### Mean nearest-neighbour distance and Young's modulus across a set of crystals of three elements

The table below lists the mean nearest-neighbour distance and Young's modulus of 12 crystals of three elements, all calculated with PBEsol in VASP 6.6.1.

```
crystal,structure,mean nearest-neighbour distance (Å),Young's modulus (GPa)
KMgBi,P4/nmm,3.2036,33.59
BaSrCl4,P4/mmm,3.0425,35.91
LuTlCu2,Heusler,2.8102,105.21
LiIn2Rh,Heusler,2.7829,112.09
LiAuI2,R3m,2.7342,16.60
CaLiAs,P-6m2,2.6898,71.89
Cd3Te2S,P3m1,2.6670,39.69
ZrGaCo2,Heusler,2.5886,202.47
Al2CuRh,Heusler,2.5730,149.63
NiPtSi2,Pmn2_1,2.3449,210.91
Li2NiO2,Immm,1.8979,140.54
B3AsN2,I-4m2,1.6987,515.11
```

Of the crystals listed, B3AsN2 has the highest Young's modulus (515.11 GPa), while the lowest Young's modulus belongs to LiAuI2 (16.60 GPa). In these crystals, a higher Young's modulus generally goes along with a smaller mean nearest-neighbour distance. A counterexample is provided by LiIn2Rh, whose Young's modulus of 112.09 GPa is higher than the 39.69 GPa of Cd3Te2S, while its mean nearest-neighbour distance of 2.7829 Å is larger than that of Cd3Te2S, which is 2.6670 Å.